Data set of formation energy, shear modulus, longitudinal speed of sound and bulk modulus for crystals that contain copper

The formation energy, shear modulus, longitudinal speed of sound and bulk modulus given here for 10 crystals that contain copper were obtained by calculation, using PET-OMAD-S as implemented in UPET 0.3.1.

```
crystal        structure  formation energy (eV/atom)  shear modulus (GPa)  longitudinal speed of sound (km/s)  bulk modulus (GPa)
AlCuIr2           P4/mmm                       -0.35                100.1                                 4.9               231.7
ScCuSn      half-Heusler                       -0.61                 53.6                                 4.9                82.3
LiCu3         Cu3Au type                        0.00                 41.5                                 4.7               105.5
ScCuS2              P3m1                       -1.36                 40.0                                 6.0                92.0
YSc3Cu4            Im-3m                       -0.24                 38.2                                 4.9                85.4
SrZn4Cu             Cmmm                       -0.20                 35.4                                 4.2                67.7
Cu4AuSn               C2                       -0.01                 32.5                                 3.9               132.8
Cu3AgGe2S6            P1                       -0.33                 24.5                                 4.8                77.2
NbCu3S4            I-42m                       -0.55                 16.6                                 4.9                91.9
Li6GaCu            P-6m2                       -0.07                  9.3                                 4.0                24.4
```

In most cases, a crystal whose longitudinal speed of sound is higher has a formation energy that is lower, although there are exceptions. Not every pair follows the trend. LiCu3, whose longitudinal speed of sound is higher than that of Li6GaCu (4.7 km/s versus 4.0 km/s), has a formation energy of 0.00 eV/atom, which is higher than the -0.07 eV/atom found for Li6GaCu. For the 3 crystals in the table that contain sulfur, the formation energy averages -0.75 eV/atom, while the remaining crystals average -0.21 eV/atom.